Crystals of two elements: Fermi velocity, maximum atomic spin moment and degree of spin polarisation near the Fermi level

All values in the table below are results of calculations with optB88-vdW in SIESTA. They give the Fermi velocity, maximum atomic spin moment and degree of spin polarisation near the Fermi level of 8 crystals of two elements. The crystal structures had previously been relaxed with PBEsol.

| crystal | structure | mean Fermi velocity (×10⁵ m/s) | max. spin moment of an atom (μB) | degree of spin polarisation (%) |
|---|---|---|---|---|
| CoRu2 | fluorite | 3.076 | 0.9 | 15 |
| CoCu2 | fluorite | 1.486 | 1.4 | 79 |
| CoPd | Pmmn | 2.889 | 1.8 | 77 |
| TaCo | WC type | 2.823 | 0.7 | 17 |
| CoNi2 | fluorite | 1.347 | 1.7 | 79 |
| FeNi | WC type | 3.203 | 2.3 | 42 |
| CoAg2 | fluorite | 1.743 | 1.7 | 82 |
| AlFe3 | Fm-3m | 2.476 | 2.3 | 45 |

The highest degree of spin polarisation near the Fermi level in the table belongs to CoAg2, with 82 %, and the lowest to CoRu2, with 15 %. A higher degree of spin polarisation near the Fermi level goes, as a rule, with a lower Fermi velocity. A counterexample is provided by CoAg2 and CoNi2. The degree of spin polarisation near the Fermi level is 82 % for CoAg2 and 79 % for CoNi2, so that of CoAg2 is higher. The Fermi velocity is 1.743 ×10⁵ m/s for CoAg2 and 1.347 ×10⁵ m/s for CoNi2, so that of CoAg2 is higher.